The following values of Young's modulus, density and Poisson's ratio were obtained by calculation for 12 crystals of four elements. All calculations used PBE as implemented in the unnamed plane-wave code.

```
crystal             Young's modulus (GPa)  density (g/cm³)  Poisson's ratio
Y4NiPt3Sb4 (P-43m)                    126              8.7             0.28
ZnHg2TeS2 (Imm2)                       48              6.6             0.33
Al6CoNi3Ru2 (Cmmm)                    237              6.6             0.28
Al2Ga3InN6 (C2/m)                     298              6.5             0.26
ScZn2Ga3O8 (R-3m)                     189              5.5             0.30
CsYZnTe3 (Cmcm)                        24              4.9             0.27
Cd2Sn2AsP3 (C2)                        70              4.9             0.29
AlGaIn2P4 (Cm)                         98              4.0             0.26
Sc2AsPO8 (I-4m2)                      179              3.9             0.29
Al2In2AsP3 (Cmm2)                      92              3.9             0.27
BeAlGaO4 (P2_1/m)                     153              3.6             0.33
CaTiSO2 (P3m1)                        116              3.5             0.33
```

The values of the density and of the Young's modulus appear unrelated in this table. The highest Young's modulus in the table is that of Al2Ga3InN6, at 298 GPa, and the lowest is that of CsYZnTe3, at 24 GPa.